Calculated here with PBE in GPAW: band gap, mean nearest-neighbour distance and formation energy of 6 crystals of space group I4/mmm that contain chlorine, one row per crystal.

| crystal | band gap (eV) | mean nearest-neighbour distance (Å) | formation energy (eV/atom) |
|---|---|---|---|
| K2MgCl4 | 4.8 | 2.680 | -1.97 |
| CsRb3Br2Cl2 | 4.5 | 3.448 | -1.92 |
| Na4Li2CdCl8 | 4.1 | 2.721 | -1.69 |
| Na2Li4CdCl8 | 4.2 | 2.673 | -1.68 |
| Cs2SnI4Cl2 | 0.6 | 3.037 | -1.23 |
| K2ReI4Cl2 | 0.6 | 2.868 | -0.95 |

Set side by side, band gap and formation energy mostly run against each other, a larger band gap going with a lower formation energy. Compared with Na4Li2CdCl8, Na2Li4CdCl8 has a larger band gap, 4.2 eV against 4.1 eV, and nevertheless a higher formation energy, -1.68 eV/atom against -1.69 eV/atom.